# Crystals of space group P4/mmm: Young's modulus and entropy at 298 K

Shown below are 16 crystals of space group P4/mmm with their Young's modulus and entropy at 298 K. All values were calculated with PET-OMAD-S using UPET 0.3.1.

\begin{tabular}{lrr}
\hline
crystal & Young's modulus (GPa) & entropy at 298 K (J/(K·mol of atoms)) \\
\hline
Sc2CuRu & 134 & 32.4 \\
SnPb & 26 & 59.6 \\
ZnPt & 180 & 37.8 \\
Y2BiAs & 98 & 39.9 \\
ZnAlRh2 & 248 & 28.3 \\
Al2RuOs & 271 & 26.4 \\
CuRh & 194 & 32.7 \\
TaCo2Ru & 340 & 29.6 \\
VWSi4 & 363 & 20.7 \\
CaPbTe2 & 55 & 48.5 \\
RuOsSi2 & 318 & 26.0 \\
ScAlN2 & 407 & 15.6 \\
TiAl & 156 & 24.3 \\
TiGa & 156 & 29.8 \\
LaSn2Pb & 41 & 51.8 \\
Ca2SeS & 89 & 32.0 \\
\hline
\end{tabular}

The Young's modulus and the entropy at 298 K broadly move in opposite directions: where the Young's modulus is higher, the entropy at 298 K is mostly lower. The trend does not hold everywhere. Compared with TiAl, TaCo2Ru has a higher Young's modulus (340 GPa against 156 GPa), but its entropy at 298 K is higher (29.6 J/(K·mol of atoms) against 24.3 J/(K·mol of atoms)). A mean Young's modulus of 41 GPa is found for the 3 crystals that contain lead, against 227 GPa for all other entries. The Young's modulus ranges from 26 GPa for SnPb to 407 GPa for ScAlN2.